### Density and mean nearest-neighbour distance for crystals that contain selenium

I ran PBE+D3(BJ) calculations in GPAW 26.7.0 for 16 crystals that contain selenium, and the table gives the resulting density and mean nearest-neighbour distance. The mean atomic mass is not a result of the calculations. It follows directly from the formula.

| crystal | mean atomic mass (u) | density (g/cm³) | mean nearest-neighbour distance (Å) |
|---|---|---|---|
| Ta2Se3S (R3m) | 105 | 8.486 | 2.5330 |
| W4Te3Se5 (P3m1) | 126 | 9.815 | 2.5843 |
| ReWSe3S (P3m1) | 107 | 9.435 | 2.4894 |
| WMoSe4 (Pm) | 99 | 8.170 | 2.5401 |
| VW3Se3S5 (P3m1) | 83 | 7.650 | 2.4239 |
| Ga3SeS2 (C2/m) | 59 | 4.282 | 2.3803 |
| CdPbSe2 (P-6m2) | 119 | 5.933 | 2.6999 |
| Pt2Re2SeS7 (P3m1) | 89 | 8.253 | 2.4207 |
| SnSeS (Pmn2_1) | 77 | 5.292 | 2.6270 |
| Ti3ReSe4S4 (P-6m2) | 64 | 5.527 | 2.4652 |
| TeSe5 (P1) | 87 | 5.719 | 2.4884 |
| InCuBi2Se5 (P3m1) | 110 | 7.471 | 2.7461 |
| LiGaSeS (P-6m2) | 47 | 3.469 | 2.3855 |
| W2Mo2SeS7 (Cm) | 72 | 6.768 | 2.4110 |
| MoSnSe2S2 (Pm) | 73 | 5.759 | 2.4787 |
| Zr2HfSnSe8 (C2/m) | 93 | 6.220 | 2.6726 |

As a rule, though not without exceptions, a larger mean nearest-neighbour distance goes together with a higher mean atomic mass in this table. An exception is SnSeS: its mean nearest-neighbour distance (2.6270 Å) is larger than that of ReWSe3S (2.4894 Å), yet its mean atomic mass (77 u) is lower than that of ReWSe3S (107 u).

The same departure from the tendency appears for MoSnSe2S2 and Pt2Re2SeS7. Although MoSnSe2S2 has the larger mean nearest-neighbour distance of the two (2.4787 Å versus 2.4207 Å), its mean atomic mass is lower: 73 u against 89 u. The mean nearest-neighbour distance ranges from 2.3803 Å for Ga3SeS2 to 2.7461 Å for InCuBi2Se5. With mean nearest-neighbour distances of 2.4894 Å and 2.4787 Å, ReWSe3S and MoSnSe2S2 hardly differ in this respect, whereas their mean atomic masses of 107 u and 73 u do.